### Worked example with crystals that contain oxygen: minimum direct gaps

In this example, VASP and HSE06 were used to calculate the minimum direct gaps for 10 crystals that contain oxygen, and the results are collected in the table below. These calculations start from structures that had already been relaxed with r2SCAN. Unlike the other columns, the mean atomic mass comes from the formula alone, not from the calculations.

```
crystal	minimum direct gap (eV)	mean atomic mass (u)
SiO2 (C222_1)	7.5	20.03
MgTiO3 (Pnma)	4.0	24.03
Sc2O3 (Ia-3)	5.7	27.58
TaNbV2O10 (Pm)	3.4	38.27
ScInO3 (P6_3/mmc)	3.9	41.55
Ce3ZrO8 (P4/mmm)	3.6	53.30
TaInSn2O6 (Fm-3m)	2.9	62.92
Ag2PdO2 (Immm)	2.3	70.83
Bi2TeO6 (Cmce)	2.8	71.28
Hf2N2O (Cc)	3.6	80.20
```

The largest minimum direct gap belongs to SiO2, at 7.5 eV. At the other end sits Ag2PdO2, whose minimum direct gap of 2.3 eV is the smallest in the table. As a general pattern, the mean atomic mass tends to be lower where the minimum direct gap is larger. Some crystals may not follow it. Looking closely, Hf2N2O and TaInSn2O6 do not fit the pattern. The minimum direct gap is 3.6 eV for Hf2N2O and 2.9 eV for TaInSn2O6, while the mean atomic mass is 80.20 u for Hf2N2O and 62.92 u for TaInSn2O6, so the mean atomic mass of Hf2N2O is higher.